## Computed band gaps of crystals of three elements

For 10 crystals of three elements, the band gaps given here were obtained from calculations with AM05, performed in VASP 6.6.1. The atomic positions and cell shapes were taken from earlier relaxations carried out with PBE. Of the quantities listed, the mean atomic mass alone is taken from the formula and not from the calculations.

```
crystal    structure  mean atomic mass (u)  band gap (eV)
Ta2WC3        I4/mmm                  97.0           0.00
CaV2As2        P-3m1                  58.4           0.00
NbAlRu2       P4/mmm                  80.5           0.00
Mn3Au3Sn2       Amm2                 124.1           0.00
SiGe2C           R3m                  46.3           0.00
ZrTiS4          Pmmn                  44.6           0.55
Na3SbS4        I-43m                  39.9           1.91
Al3In2N5        R-3m                  38.1           2.07
ScGa2N3       P6_3mc                  37.7           2.13
AlGa2N3       P6_3mc                  34.7           2.37
```

The 3 crystals that contain nitrogen have a mean band gap of 2.19 eV, while the remaining crystals have a mean of 0.35 eV. A higher mean atomic mass is, for the most part, accompanied by a smaller band gap. Calculations with AM05 ordinarily yield band gaps below the experimental values.